Here we look at 17 point defects in crystals that contain tellurium. For each one, the table gives the defect formation energy and outward shift of the neighbours, calculated with PET-MAD-S 1.6 using UPET.

```
crystal      crystal structure                                                                       defect  defect formation energy (eV)  mean outward shift of neighbours (Å)
Cd2TeSe                   C222        Te vacancy, −3.6% biaxial strain in the (110) plane, cell of 31 atoms                           2.6                                 -0.68
CdPb4Te4S                  R3m                            Cd-on-Pb antisite (site 1 of 4), cell of 30 atoms                           0.3                                 -0.18
BiSb3Te2Se4                  –                            Se vacancy (site 2 of 4), sheet, cell of 19 atoms                           1.4                                 -0.07
PbTe                 rock salt                                          Pb-on-Te antisite, cell of 32 atoms                           3.1                                 -0.07
CdSnTe2                   R-3m                                                 Te vacancy, cell of 27 atoms                           1.7                                 -0.04
WTeSe                        –                                   Se-on-Te antisite, sheet, cell of 36 atoms                          -0.8                                 -0.02
RhTe2                     Pa-3                                                 Rh vacancy, cell of 23 atoms                          -0.5                                 -0.01
LiSbTe2                   R-3m  Sb-on-Te antisite, −1% biaxial strain in the (0001) plane, cell of 28 atoms                           0.7                                  0.02
SnPbTe2                   Cmmm   Pb-on-Sn antisite, −1% biaxial strain in the (110) plane, cell of 32 atoms                          -0.4                                  0.03
InSbTe3                      –                  Te vacancy (next to 3 In and 3 Sb), sheet, cell of 19 atoms                           1.2                                  0.04
Bi4Sb2Te9                    –                                   Bi-on-Sb antisite, sheet, cell of 30 atoms                          -0.3                                  0.05
Mg3CdTeS3                 P3m1                   Cd-on-Mg antisite (next to 1 S and 3 Te), cell of 32 atoms                           1.3                                  0.06
GaIn2Te3                 P-3m1                                          Te-on-In antisite, cell of 24 atoms                           1.2                                  0.08
SnPb4TeSe4                 R3m                            Te-on-Se antisite (site 3 of 4), cell of 30 atoms                           0.4                                  0.11
CdTe                  wurtzite                                          Te-on-Cd antisite, cell of 36 atoms                           1.6                                  0.21
Cs3TeF                   Pm-3m                                                 Te vacancy, cell of 34 atoms                           4.2                                  0.22
Pt2SnTe6                 P-3m1                                          Sn-on-Pt antisite, cell of 36 atoms                           1.1                                  0.22
```

In this table, the outward shift of the neighbours and the defect formation energy are not related in any clear way. If you take only the 4 crystals that contain selenium, their outward shift of the neighbours averages -0.17 Å, compared with 0.05 Å for the rest. A quick note on the defects: they are neutral, and the energies refer to atoms exchanged with the pure elements.